Mean nearest-neighbour distance, density and formation energy across crystals of three elements

For 15 crystals of three elements, the mean nearest-neighbour distance, density and formation energy were calculated with LDA. The calculations were run in the unnamed code, and the results are collected in the table below. Unlike the other columns, the mean atomic mass comes from the formula alone.

| crystal | mean nearest-neighbour distance (Å) | density (g/cm³) | formation energy (eV/atom) | mean atomic mass (u) |
|---|---|---|---|---|
| Sn3TeS2 (I4/mmm) | 2.84 | 5.91 | -0.38 | 91 |
| NbVNi4 (Pmmn) | 2.47 | 9.14 | -0.27 | 63 |
| ZnHgPd6 (P-6m2) | 2.71 | 12.87 | -0.21 | 113 |
| YAl3O6 (R3) | 1.89 | 4.73 | -3.48 | 27 |
| NiPtSi2 (Pmn2_1) | 2.33 | 9.77 | -0.66 | 77 |
| LiNbO2 (P6_3/mmc) | 2.08 | 6.00 | -2.75 | 33 |
| NiIrSi (half-Heusler) | 2.36 | 11.44 | -0.02 | 93 |
| Ti3SnC4 (P-43m) | 2.04 | 4.86 | 0.16 | 39 |
| GaAlAs2 (Cm) | 2.43 | 4.62 | -0.39 | 62 |
| GaIn3P4 (I-43m) | 2.51 | 5.92 | 0.14 | 67 |
| LiGa2As2 (Cmmm) | 2.60 | 5.59 | -0.02 | 59 |
| PdPtSi (P-62m) | 2.42 | 13.13 | -0.77 | 110 |
| Sc3In2N5 (R-3m) | 2.23 | 6.33 | -1.34 | 43 |
| Co3RuSi8 (Cmmm) | 2.29 | 5.43 | -0.53 | 42 |
| FeCo2Ni (P4/mmm) | 2.43 | 9.50 | -0.01 | 58 |

The density ranges from 4.62 g/cm³ for GaAlAs2 to 13.13 g/cm³ for PdPtSi. The mean atomic mass and the density tend to increase together. GaAlAs2 and LiNbO2 run against this tendency. GaAlAs2 has the higher mean atomic mass (62 u against 33 u), yet its density is lower (4.62 g/cm³ against 6.00 g/cm³). Of the two, GaAlAs2 is the less dense, although its atoms are heavier. The reason is that its atoms take up more room, with a volume per atom of 22.136 Å³ against 9.120 Å³ for LiNbO2. Density is the mean atomic mass divided by the volume per atom. The larger volume therefore outweighs the higher mass. A mean density of 9.96 g/cm³ is found for the 4 crystals that contain nickel. The rest of the table gives a mean of 6.85 g/cm³.